This table reports calculated densities for 13 crystals of space group C2/c. The calculations used PBE in the unnamed plane-wave code. Mean atomic masses were determined from the formulas and are not computed results.

```
crystal  mean atomic mass (u)  density (g/cm³)
NaH3                        7             0.70
Na                         23             1.00
Si                         28             2.94
B2As                       32             4.57
NbC2                       39             4.63
Mg5Se2                     40             2.97
Zr4TiC5                    47             6.28
TeO                        72             6.65
Ge                         73             5.01
As                         75             5.52
Pd                        106            11.00
Sb                        122             6.59
Ba                        137             3.62
```

The data show a tendency for the density to be higher in crystals whose mean atomic mass is higher. Comparing Ba with Zr4TiC5 gives a counterexample. The mean atomic mass of Ba (137 u) exceeds that of Zr4TiC5 (47 u), while the density of Ba (3.62 g/cm³) is lower than that of Zr4TiC5 (6.28 g/cm³).

The volume per atom is 63.0 Å³ for Ba and 12.5 Å³ for Zr4TiC5. This difference outweighs the heavier atoms of Ba, which is why Ba is the less dense crystal. The density of Pd, 11.00 g/cm³, is the highest density in the set. At the other end lies NaH3, with 0.70 g/cm³.